### Point defects in crystals that contain mercury: distance to the site's neighbours and change in volume per atom

For 12 point defects in crystals that contain mercury the distance to the site's neighbours and change in volume per atom were computed with MACE-MPA-0, using MACE, and the results are listed below.

```
crystal	crystal structure	defect	mean distance to neighbours (Å)	change in volume (%)
CdHg3Te4	P-43m	6.25% As	2.6311	-1.844
Cd3HgS4	Amm2	Al-doped, cell of 32 atoms	2.3020	-1.842
In2HgS4	I4_1/amd	Ge-doped, cell of 28 atoms	2.5584	-1.122
Zn5Hg3Se8	Pm	12.5% As	2.5166	-0.127
CuAgHgGeTe4	I-4	Cd-doped, cell of 40 atoms	2.9089	-0.048
Al2HgS4	spinel	In-doped, cell of 28 atoms	2.4906	0.213
KHgAs	P6_3/mmc	In-doped, cell of 24 atoms	2.6529	0.268
CdHgS2	R3m	Se-doped, cell of 28 atoms	2.6840	0.976
ZnHg3Se2S2	Pmm2	Br-doped, cell of 32 atoms	2.9056	1.119
Cd2HgTeS2	P3m1	Cl-doped, cell of 24 atoms	2.9993	2.247
Hg3SeSBr2	C2	8.33% Al	2.3076	2.556
BeCdHgSe3	P3m1	Al-doped, cell of 24 atoms	2.5423	3.213
```

I could not see any consistent connection between the distances to the site's neighbours and the changes in volume per atom in this set.